## Table of distance to the site's neighbours, substitution energy and density of states near the Fermi level for point defects in crystals that contain aluminium

This entry gives distance to the site's neighbours, substitution energy and density of states near the Fermi level for 9 point defects in crystals that contain aluminium. The values come from PBE calculations in the unnamed plane-wave code.

<table>
<tr><th>crystal</th><th>crystal structure</th><th>defect</th><th>mean distance to neighbours (Å)</th><th>substitution energy (eV)</th><th>DOS within 0.4 eV of the Fermi level (states/eV per atom)</th></tr>
<tr><td>Mg5Al3</td><td>Amm2</td><td>Cd-doped, cell of 64 atoms</td><td>3.094</td><td>-0.16</td><td>0.428</td></tr>
<tr><td>HfNbAl6</td><td>C2/m</td><td>Sn-doped, cell of 24 atoms</td><td>2.957</td><td>0.51</td><td>0.240</td></tr>
<tr><td>Li5Al4</td><td>C2/m</td><td>Ge-doped, cell of 72 atoms</td><td>2.934</td><td>-0.30</td><td>0.161</td></tr>
<tr><td>ScAl</td><td>CsCl type</td><td>Pd-doped, cell of 32 atoms</td><td>2.906</td><td>-0.70</td><td>0.582</td></tr>
<tr><td>Nb3Al8</td><td>C2/m</td><td>Ge-doped, cell of 33 atoms</td><td>2.845</td><td>0.17</td><td>0.437</td></tr>
<tr><td>Al3Ir</td><td>P6_3/mmc</td><td>Cu-doped, cell of 48 atoms</td><td>2.719</td><td>-0.41</td><td>0.302</td></tr>
<tr><td>AlNi</td><td>R-3m</td><td>Mn-doped, cell of 32 atoms</td><td>2.637</td><td>0.72</td><td>0.528</td></tr>
<tr><td>Al8CoCuRu2</td><td>P4/mmm</td><td>Pd-doped, cell of 48 atoms</td><td>2.566</td><td>0.37</td><td>0.395</td></tr>
<tr><td>AlW2N</td><td>P6_3/mmc</td><td>B-doped, cell of 32 atoms</td><td>2.173</td><td>0.02</td><td>0.607</td></tr>
</table>

In this table, distance to the site's neighbours and substitution energy show no clear relation. The energies listed assume neutral defects and the pure elements as the source and sink of atoms.